The table below lists the substitution energy, density of states near the Fermi level and change in volume per atom of 10 aluminium-doped crystals, all calculated with PBEsol in the unnamed plane-wave code.

```
crystal	crystal structure	defect	substitution energy (eV)	DOS within 0.4 eV of the Fermi level (states/eV per atom)	change in volume (%)
TiIrO4	Cmmm	Al-doped, cell of 24 atoms	-5.8	0.4	-2.058
InP	rock salt	Al-doped, cell of 32 atoms	-0.5	0.5	-1.231
GaCuSe2	P3m1	Al-doped, cell of 36 atoms	-0.5	0.2	-0.079
TaSn2	I4/mcm	Al-doped, cell of 24 atoms	0.4	0.5	0.167
VW2Si3Ge3	Cm	Al-doped, cell of 27 atoms	0.3	0.3	0.674
CoSi2	fluorite	Al-doped, cell of 24 atoms	0.4	0.4	0.997
TiNiSi	Pnma	Al-doped, cell of 24 atoms	1.6	0.6	1.063
KNi2Se2	I4/mmm	Al-doped, cell of 25 atoms	-0.9	0.9	1.834
Ni2Si3	P6_3/mmc	Al-doped, cell of 30 atoms	1.9	0.3	2.372
Ru2B3	P6_3/mmc	Al-doped, cell of 40 atoms	1.7	0.2	2.467
```

The change in volume per atom spans a range from -2.058 % for Al-doped TiIrO4 to 2.467 % for Al-doped Ru2B3. As a rule, crystals with a higher substitution energy also tend to have a larger change in volume per atom, though the tendency is not strict. Compare Al-doped TaSn2 with Al-doped KNi2Se2. Although Al-doped TaSn2 has the higher substitution energy (0.4 eV versus -0.9 eV), its change in volume per atom of 0.167 % is smaller than that of Al-doped KNi2Se2, which is 1.834 %. The 3 crystals that contain nickel have a mean change in volume per atom of 1.756 %, the others one of 0.134 %. The defects are neutral, and their energies refer to atoms exchanged with the pure elements.